### Point defects in crystals that contain silicon: distance to the site's neighbours and density of states near the Fermi level

This table gives calculated values of distance to the site's neighbours and density of states near the Fermi level for 20 point defects in crystals that contain silicon. The calculations were done with PBE in Quantum ESPRESSO.

```
crystal     crystal structure                                                              defect  mean distance to neighbours (Å)  DOS within 0.4 eV of the Fermi level (states/eV per atom)
W3MoSi8                  P2/m                                          Ge-doped, cell of 24 atoms                           2.6616                                                      0.139
Si2Ge3C                  P3m1                                          Sb-doped, cell of 24 atoms                           2.5706                                                      0.165
Ta2NbSiC2                I4mm                                          Mo-doped, cell of 30 atoms                           2.1797                                                      0.365
CoNi2Si6                P-3m1                                                            12.5% Cu                           2.4030                                                      0.238
HfCo2Si2               I4/mmm                                                              25% In                           2.4844                                                      0.681
SiC                 rock salt                                                            12.5% Al                           2.0829                                                      0.200
Si4GeC3                 P-43m                                                             8.33% N                           1.9957                                                      0.066
NiSi2                fluorite                                          Al-doped, cell of 24 atoms                           2.3987                                                      0.264
V6Ni16Si7               Fm-3m                                          Ge-doped, cell of 29 atoms                           2.2874                                                      0.929
Zr2TiPtSi4                 Pm                                                              25% Zn                           2.6882                                                      0.470
ZrHfTi2Si8                 Cm                                          Mg-doped, cell of 24 atoms                           2.7363                                                      0.255
Mo3Si                   Pm-3n                                          Bi-doped, cell of 32 atoms                           2.8589                                                      0.521
SiGe2Sn                   R3m  Bi-doped, +3% biaxial strain in the (0001) plane, cell of 28 atoms                           2.7805                                                      0.148
Si2GeC                 P6_3mc                                           N-doped, cell of 32 atoms                           2.0684                                                      0.218
TiTaSiGe                 Pmm2                                                              25% Al                           2.8280                                                      0.507
HfNi2Si2               I4/mmm                     25% Ga, −1.6% biaxial strain in the (001) plane                           2.3430                                                      0.626
WSi2                   I4/mmm                                          Mo-doped, cell of 27 atoms                           2.6248                                                      0.137
TiSi                     Pnma                                                              25% Ta                           2.6521                                                      0.454
TiSi2                    Fddd                                                              25% Ga                           2.7178                                                      0.531
Ti4Si7Ge                   C2                                                            4.76% Ga                           2.7250                                                      0.392
```

Of the crystals in the table, Ge-doped V6Ni16Si7 has the highest density of states near the Fermi level, at 0.929 states/eV per atom, and Si4GeC3 with 8.33% N has the lowest, at 0.066 states/eV per atom. There is no clear link between the density of states near the Fermi level and the distance to the site's neighbours among these crystals. The mean density of states near the Fermi level is 0.203 states/eV per atom for the 5 crystals that contain carbon, and 0.419 states/eV per atom for those that do not.